This table collects calculated minimum direct gap, effective hole mass and effective electron mass for 18 crystals that contain arsenic, obtained with r2SCAN in GPAW. These calculations start from structures relaxed with another method, PBE. The column for mean atomic mass is derived from the formula alone.

| crystal | structure | mean atomic mass (u) | minimum direct gap (eV) | hole mass (mₑ) | electron mass (mₑ) |
|---|---|---|---|---|---|
| Al3AsP2 | P3m1 | 36.30 | 2.812 | 0.3 | 0.328 |
| Al2AsP | R3m | 39.96 | 2.633 | 0.3 | 0.326 |
| Al3As2P | P3m1 | 43.63 | 2.573 | 0.3 | 0.327 |
| Al4As3P | P3m1 | 45.46 | 2.198 | 0.3 | 0.359 |
| Al7InAs3P5 | Cm | 42.71 | 1.966 | 0.3 | 0.348 |
| Al2GaAsP2 | Cm | 43.43 | 1.947 | 0.3 | 0.341 |
| Al8AsP7 | Pmm2 | 31.72 | 1.857 | 0.4 | 0.316 |
| Al3Ga3As2P4 | Pmm2 | 46.99 | 1.838 | 0.3 | 0.354 |
| Al3AsP2 | Pmm2 | 36.30 | 1.796 | 0.4 | 0.306 |
| AlGa5As2P4 | P3m1 | 54.11 | 1.229 | 0.2 | 0.243 |
| Al8Sb3As5 | Cm | 59.73 | 1.127 | 0.2 | 0.131 |
| AlGa5As6 | Cm | 68.76 | 0.838 | 0.1 | 0.049 |
| AlGaSbAs | Cm | 73.35 | 0.758 | 0.2 | 0.097 |
| Al2GaBAs4 | Pm | 54.27 | 0.701 | 0.2 | 0.196 |
| Al2Ga2Sb3As | Cm | 79.20 | 0.630 | 0.1 | 0.100 |
| AlGaSbAs | P3m1 | 73.35 | 0.605 | 0.2 | 0.128 |
| Ga3In3AsP5 | P3m1 | 65.29 | 0.481 | 0.2 | 0.087 |
| AlGaInAs3 | P3m1 | 72.72 | 0.444 | 0.1 | 0.045 |

Crystals with a larger effective electron mass mostly have a larger minimum direct gap as well, though not without exception. The tendency does not hold for Al3Ga3As2P4 and Al2AsP. With 0.354 mₑ against 0.326 mₑ, Al3Ga3As2P4 leads in effective electron mass, while its minimum direct gap of 1.838 eV is smaller than the 2.633 eV of Al2AsP. Another counterexample is found in AlGaSbAs (P3m1) and AlGa5As6. With 0.128 mₑ, AlGaSbAs (P3m1) has a larger effective electron mass than AlGa5As6 with 0.049 mₑ, while its minimum direct gap (0.605 eV) is smaller than that of AlGa5As6 (0.838 eV). For the 11 crystals that contain phosphorus, the mean minimum direct gap comes to 1.939 eV. The remaining crystals average 0.729 eV.